### Computed lattice parameter a, Young's modulus and Debye temperature for crystals with the antifluorite structure

The lattice parameter a, Young's modulus and Debye temperature of 11 crystals with the antifluorite structure were computed at the PET-MAD-S 1.6 level with UPET 0.3.1. The table below gives the results.

```
crystal  a (Å)  Young's modulus (GPa)  elastic Debye temperature (K)
Be2C     4.326                 469.65                        1628.37
Zn2C     5.131                 187.94                         477.03
Mg2C     5.439                 174.93                         751.28
Mg2Si    6.330                 116.67                         588.11
Mg2Ge    6.367                 107.44                         451.31
Al2Pd    5.917                  82.51                         313.46
Zn2Si    5.872                  68.20                         287.76
Zn2Ge    5.974                  65.75                         251.98
Ga2Au    6.092                  52.91                         175.15
Zn2Pt    5.929                  32.19                         135.37
Zn2Sn    6.345                  29.47                         154.35
```

A higher Debye temperature tended to go with a higher Young's modulus. Mg2C and Zn2C went against this tendency. Mg2C had the higher Debye temperature (751.28 K against 477.03 K), yet its Young's modulus (174.93 GPa) was lower than that of Zn2C (187.94 GPa). Be2C had the highest Debye temperature, at 1628.37 K, and Zn2Pt the lowest, at 135.37 K. The series Mg2C 751.28 K, Mg2Si 588.11 K, Mg2Ge 451.31 K differed in one element only, taken down a group, and the Debye temperature dropped at each step.